### Computed mean nearest-neighbour distance and surface energy for films with (10-10) faces

In UPET 0.3.1, with PET-OMAD-S+D3(BJ), the mean nearest-neighbour distance and surface energy were calculated for 17 films with (10-10) faces, and the table reports the results.

| crystal | crystal structure | film | mean nearest-neighbour distance (Å) | surface energy (J/m²) |
|---|---|---|---|---|
| Mg2ZnO3(10-10) | P-3m1 | 10.4 Å | 1.99 | 3.2 |
| GaAlN2(10-10) | R-3m | 5.1 Å | 1.82 | 3.0 |
| ScGaN2(10-10) | R-3m | 4.5 Å | 1.92 | 2.9 |
| AlN(10-10) | wurtzite | 8.1 Å | 1.82 | 2.7 |
| AlGa5N6(10-10) | P31m | 4.8 Å | 1.86 | 2.3 |
| GaN(10-10) | wurtzite | 11.0 Å | 1.89 | 2.2 |
| InCuO2(10-10) | R-3m | 5.7 Å | 1.86 | 1.6 |
| AlInO3(10-10) | P6_3/mmc | 11.3 Å | 1.91 | 1.5 |
| ZnO(10-10) | wurtzite | 8.4 Å | 1.90 | 1.3 |
| AlP(10-10) | wurtzite | 13.3 Å | 2.32 | 1.2 |
| Al6SbAs3P2(10-10) | P31m | 6.0 Å | 2.38 | 1.1 |
| SrNiO3(10-10) | P6_3mc | 9.3 Å | 1.99 | 1.0 |
| InP(10-10) | wurtzite | 10.8 Å | 2.49 | 0.9 |
| GaAs(10-10) | wurtzite | 10.4 Å | 2.40 | 0.9 |
| ZnS(10-10) | wurtzite | 16.4 Å | 2.27 | 0.7 |
| InAs(10-10) | wurtzite | 3.7 Å | 2.59 | 0.6 |
| CdS(10-10) | wurtzite | 14.3 Å | 2.47 | 0.6 |

Where the mean nearest-neighbour distance is larger, the surface energy is usually lower. An exception is Mg2ZnO3(10-10) against InCuO2(10-10): Mg2ZnO3(10-10) has the larger mean nearest-neighbour distance of the two (1.99 Å against 1.86 Å), yet its surface energy of 3.2 J/m² is higher than that of InCuO2(10-10) (1.6 J/m²).